Notes on minimum direct gaps of crystals with the zinc-blende structure

I ran HSEsol calculations in VASP 6.6.1 for 11 crystals with the zinc-blende structure and collected their minimum direct gaps in the table below. The geometries come from an earlier relaxation with PBEsol. The mean atomic mass in the table is not a calculated result. It follows from the formula.

```
crystal	minimum direct gap (eV)	mean atomic mass (u)
BN	10.6	12.4
BeS	6.8	20.5
BP	4.3	20.9
AlP	4.1	29.0
ZnO	2.3	40.7
ZnS	3.3	48.7
CdO	0.9	64.2
SnC	1.6	65.4
ZnSe	2.4	72.2
ZnTe	2.1	96.5
CdTe	1.4	120.0
```

Of all entries, BN comes out with the largest minimum direct gap (10.6 eV). The smallest minimum direct gap is that of CdO, at 0.9 eV. As a rule in this table, a larger minimum direct gap goes together with a lower mean atomic mass. An exception is ZnTe: its minimum direct gap is larger than that of CdO (2.1 eV against 0.9 eV), yet its mean atomic mass is higher (96.5 u against 64.2 u). In the series ZnO 2.3 eV, ZnS 3.3 eV, ZnSe 2.4 eV, ZnTe 2.1 eV, where one element is replaced by the next one down its group, the minimum direct gap does not change in one direction only.